### Crystals of three elements: calculated elastic constant C12 and elastic constant C33

The values below are elastic constant C12 and elastic constant C33 of 12 crystals of three elements, computed with PBE as implemented in SIESTA.

| crystal | structure | C12 (GPa) | C33 (GPa) |
|---|---|---|---|
| KTlI2 | P-3m1 | 13.7 | 25.28 |
| NaSnP | P6_3mc | 14.5 | 38.58 |
| Cd2HgTe3 | I-4m2 | 24.0 | 49.00 |
| SrMgS2 | R-3m | 37.0 | 104.64 |
| MgZnSe2 | R-3m | 37.9 | 118.30 |
| NaLaO2 | I4_1/amd | 78.4 | 90.69 |
| Li6TeC | P-6m2 | 87.8 | 76.48 |
| LiCoO2 | R-3m | 99.7 | 214.61 |
| NaLuO2 | I4_1/amd | 124.8 | 113.64 |
| Ni4Si3Ge | R3 | 127.3 | 218.15 |
| ReMoP2 | P-3m1 | 145.8 | 442.42 |
| TaCo2Rh | P4/mmm | 202.3 | 368.46 |

As a tendency, the elastic constant C12 grows with the elastic constant C33 across these crystals. Compare SrMgS2 and Li6TeC: the elastic constant C33 is 104.64 GPa for SrMgS2 and 76.48 GPa for Li6TeC, yet the elastic constant C12 of SrMgS2, 37.0 GPa, is lower than that of Li6TeC, 87.8 GPa. The elastic constant C12 ranges from 13.7 GPa for KTlI2 to 202.3 GPa for TaCo2Rh.